## Properties of crystals of space group P4mm: net spin moments per atom

Calculations with PBE in VASP supplied the net spin moments per atom shown below for 10 crystals of space group P4mm. The geometries were taken from an earlier relaxation with PBEsol. Unlike the other columns, the mean atomic mass comes from the formula rather than from the calculations.

| crystal | mean atomic mass (u) | net moment per atom (μB) |
|---|---|---|
| ZnFeCuMo | 70 | 0.60 |
| AlFeCoNi | 50 | 1.11 |
| MnAlCuSn | 66 | 0.00 |
| TiVCu3Pb3 | 114 | 0.31 |
| Li4Fe4BiAs3 | 57 | 0.12 |
| Al3Co3Ni2 | 47 | 0.42 |
| MnCoPt6 | 161 | 0.00 |
| ScNbFeRu | 74 | 0.04 |
| InFeCuMo | 83 | 0.53 |
| Mn3In2Re3C2 | 98 | 0.70 |

Sorting the crystals by net spin moment per atom leaves the mean atomic mass without any clear pattern.